Here are 10 point defects in crystals that contain tellurium. For each one the table gives the change in volume per atom and distance to the site's neighbours. These are calculated values, from r2SCAN+D3(BJ) runs in VASP 6.6.1.

```
crystal      crystal structure                      defect  change in volume (%)  mean distance to neighbours (Å)
CuTe                      Pmmn                      25% Bi                 -0.35                             2.77
Mo4Te2Se3S3               P3m1                    8.33% Sb                  2.72                             2.64
GaInTeSe                   R3m                      25% Pb                  5.07                             2.88
BiSbTe3                    R3m                    14.3% Pb                  0.01                             3.21
W4TeSe7                     Pm                    12.5% Bi                  4.92                             2.85
Al2TeSe                   P3m1  Ge-doped, cell of 32 atoms                  0.52                             2.58
HfTiTe2Se2                P3m1  Nb-doped, cell of 24 atoms                 -0.29                             2.71
MoTeS                       Pm                      25% Bi                 -0.31                             2.85
Hf3Te2                  I4/mmm  Se-doped, cell of 25 atoms                 -1.09                             2.75
Hf2TeSeS2                   Pm  Nb-doped, cell of 24 atoms                 -1.62                             2.66
```

Do not look for a pattern between distance to the site's neighbours and change in volume per atom here. The table shows none.